The table lists 13 films with (010) faces with their surface energy and mean nearest-neighbour distance. All values come from PBEsol calculations run in the unnamed plane-wave code.

| crystal | crystal structure | film | surface energy (J/m²) | mean nearest-neighbour distance (Å) |
|---|---|---|---|---|
| SrN6(010) | Fddd | 5.7 Å | 0.31 | 1.374 |
| AlInBi2(010) | Amm2 | 9.1 Å | 0.47 | 2.945 |
| AlGa3As2P2(010) | Cm | 9.8 Å | 0.81 | 2.365 |
| Si2Ge3Pb(010) | Imm2 | 12.2 Å | 1.04 | 2.465 |
| Li2Ga(010) | Cmcm | 9.4 Å | 1.29 | 2.689 |
| ScZrGa2Ge2(010) | Amm2 | 7.7 Å | 1.36 | 2.734 |
| Th2SiGe(010) | Pmc2_1 | 17.6 Å | 1.57 | 2.847 |
| Ga2O3(010) | Pbcn | 7.5 Å | 1.59 | 1.904 |
| Nb2As3P(010) | Cm | 5.0 Å | 1.82 | 2.495 |
| SiO2(010) | Pna2_1 | 7.0 Å | 2.02 | 1.583 |
| CoCu5Pt(010) | Cm | 3.9 Å | 2.05 | 2.416 |
| VCo2WSi2(010) | Pmc2_1 | 20.4 Å | 3.23 | 2.318 |
| W3Mo2(010) | Fmmm | 8.9 Å | 3.39 | 2.661 |

Does the mean nearest-neighbour distance follow the surface energy? In this table, not in any clear way. The surface energy of SiO2(010) is 2.02 J/m². That of CoCu5Pt(010) is 2.05 J/m², nearly the same. But their mean nearest-neighbour distance values, 1.583 Å and 2.416 Å, are clearly apart. W3Mo2(010) has the highest surface energy here, 3.39 J/m². SrN6(010) has the lowest, 0.31 J/m².